Each row is one of 15 point defects in crystals that contain zinc. The columns give the defect formation energy and maximum gap near the Fermi level. These are calculated values, obtained with PBEsol in VASP.

<table>
<tr><th>crystal</th><th>crystal structure</th><th>defect</th><th>defect formation energy (eV)</th><th>max. gap near the Fermi level (eV)</th></tr>
<tr><td>Mg3ZnF8</td><td>Immm</td><td>F vacancy (site 1 of 3), cell of 35 atoms</td><td>6.78</td><td>4.113</td></tr>
<tr><td>ZnBe3O4</td><td>I-42m</td><td>Zn vacancy, +0.5% biaxial strain in the (001) plane, cell of 31 atoms</td><td>5.11</td><td>3.774</td></tr>
<tr><td>Mg3ZnO4</td><td>R-3m</td><td>Zn-on-Mg antisite (site 2 of 2), cell of 32 atoms</td><td>2.84</td><td>3.084</td></tr>
<tr><td>Mg2ZnO3</td><td>P-3m1</td><td>Zn-on-Mg antisite, cell of 24 atoms</td><td>2.86</td><td>2.581</td></tr>
<tr><td>ZnS</td><td>R3m</td><td>Zn vacancy (site 5 of 5), cell of 39 atoms</td><td>2.38</td><td>2.103</td></tr>
<tr><td>MgZnO2</td><td>P3m1</td><td>O vacancy (next to 4 Zn), cell of 31 atoms</td><td>3.94</td><td>1.964</td></tr>
<tr><td>Zn4SiSnO8</td><td>I-4</td><td>O vacancy (next to 1 Si), cell of 27 atoms</td><td>5.02</td><td>1.846</td></tr>
<tr><td>Mg3ZnTe2S2</td><td>Cmm2</td><td>S interstitial, cell of 33 atoms</td><td>0.13</td><td>1.659</td></tr>
<tr><td>Zn4Te3S</td><td>P-43m</td><td>S interstitial, cell of 33 atoms</td><td>0.94</td><td>1.253</td></tr>
<tr><td>InGaZnO4</td><td>Imma</td><td>O interstitial, cell of 29 atoms</td><td>1.66</td><td>1.221</td></tr>
<tr><td>ZnCdTe2</td><td>P-4m2</td><td>Zn vacancy, cell of 31 atoms</td><td>2.28</td><td>0.923</td></tr>
<tr><td>MgZnCdO3</td><td>P3m1</td><td>Cd-on-Zn antisite, cell of 24 atoms</td><td>1.06</td><td>0.880</td></tr>
<tr><td>ZnCd3Se2S2</td><td>R3m</td><td>Zn-on-Cd antisite (site 1 of 3), cell of 32 atoms</td><td>-0.17</td><td>0.668</td></tr>
<tr><td>Zn3Hg2SeS4</td><td>R3m</td><td>Zn-on-Hg antisite (next to 4 S), cell of 30 atoms</td><td>-1.37</td><td>0.532</td></tr>
<tr><td>Zn3Te2Se</td><td>P3m1</td><td>Se-on-Te antisite (site 2 of 4), cell of 36 atoms</td><td>-0.53</td><td>0.510</td></tr>
</table>

Among these crystals, the maximum gap near the Fermi level of the F vacancy in Mg3ZnF8 is largest, at 4.113 eV. The maximum gap near the Fermi level of the Se-on-Te antisite in Zn3Te2Se is smallest, at 0.510 eV. In most cases, the defect formation energy is higher where the maximum gap near the Fermi level is larger. This is a tendency, not a rule.

Compare the Zn-on-Mg antisite in Mg3ZnO4 and the O vacancy in Zn4SiSnO8. The Zn-on-Mg antisite in Mg3ZnO4 has the larger maximum gap near the Fermi level, 3.084 eV against 1.846 eV. But its defect formation energy is lower, 2.84 eV against 5.02 eV. This also happens for the S interstitial in Mg3ZnTe2S2 and the Zn vacancy in ZnCdTe2. The S interstitial in Mg3ZnTe2S2 has a larger maximum gap near the Fermi level than the Zn vacancy in ZnCdTe2 (1.659 eV vs. 0.923 eV). Its defect formation energy is still lower than that of the Zn vacancy in ZnCdTe2 (0.13 eV vs. 2.28 eV). For the 3 crystals that contain selenium, the maximum gap near the Fermi level averages 0.570 eV. For the remaining crystals it averages 2.117 eV.

The defects listed have no charge. Their energies use the pure elements as the source and sink of atoms.